## A table of calculated mean nearest-neighbour distance, formation energy and density for crystals that contain nitrogen

For 13 crystals that contain nitrogen, the mean nearest-neighbour distance, formation energy and density were computed at the r2SCAN level with the unnamed code. The values are given in the table.

| crystal | structure | mean nearest-neighbour distance (Å) | formation energy (eV/atom) | density (g/cm³) |
|---|---|---|---|---|
| AlIn3PN3 | P3m1 | 2.118 | -0.2613 | 5.636 |
| InAlN2 | P-3m1 | 2.010 | -0.5754 | 5.617 |
| TaWMo2N4 | Pmm2 | 2.169 | -0.5892 | 12.367 |
| Al2Ga4P3N3 | C222 | 2.051 | -0.5908 | 4.287 |
| TaMo3N4 | C2/m | 2.168 | -0.6488 | 10.682 |
| LaCN | C2/m | 1.750 | -0.6562 | 5.313 |
| YSc2Ga2N5 | R-3m | 2.216 | -1.2623 | 5.760 |
| HfV3N4 | I4/mmm | 2.085 | -1.2742 | 8.470 |
| Ti2GaN | P6_3/mmc | 2.252 | -1.3347 | 5.782 |
| Th2ZnN3 | Immm | 2.224 | -1.3767 | 10.600 |
| Ti2Nb2CN3 | P4mm | 2.125 | -1.3993 | 6.762 |
| Hf4N3 | I4/mmm | 2.225 | -1.6203 | 13.551 |
| Zr2HfCN2 | P-3m1 | 2.271 | -1.6848 | 9.035 |

Across the table, the mean nearest-neighbour distance mostly decreased where the formation energy increased. Against this tendency, the formation energy of AlIn3PN3 (-0.2613 eV/atom) exceeded that of LaCN (-0.6562 eV/atom), while the mean nearest-neighbour distance of AlIn3PN3, at 2.118 Å, was larger than that of LaCN, at 1.750 Å.